Crystals of space group Pm that contain silicon: mean nearest-neighbour distance, density of states near the Fermi level and lattice parameter b

The table lists mean nearest-neighbour distance, density of states near the Fermi level and lattice parameter b for 10 crystals of space group Pm that contain silicon, calculated with r2SCAN+rVV10 in VASP.

```
crystal	mean nearest-neighbour distance (Å)	DOS within 0.2 eV of the Fermi level (states/eV per atom)	b (Å)
TiPt3Si4	2.443	0.497	3.56
NiAu2PtSi4	2.332	0.255	3.69
ZrHf2NiSi4	2.466	0.479	3.72
Hf2TiNiSi4	2.457	0.467	3.76
Hf2TaNiSi4	2.452	0.403	3.74
Ni3PdSi3Ge	2.316	0.304	3.38
HfPt3Si4	2.466	0.437	3.62
TiPtIr2Si4	2.411	0.443	3.69
NiPd2PtSi4	2.372	0.271	3.48
CoPt3Si3Ge	2.366	0.265	3.54
```

Where the mean nearest-neighbour distance is larger, the density of states near the Fermi level is mostly higher as well. HfPt3Si4 is an exception: its mean nearest-neighbour distance is larger than that of TiPt3Si4 (2.466 Å against 2.443 Å), yet its density of states near the Fermi level is lower (0.437 states/eV per atom against 0.497 states/eV per atom).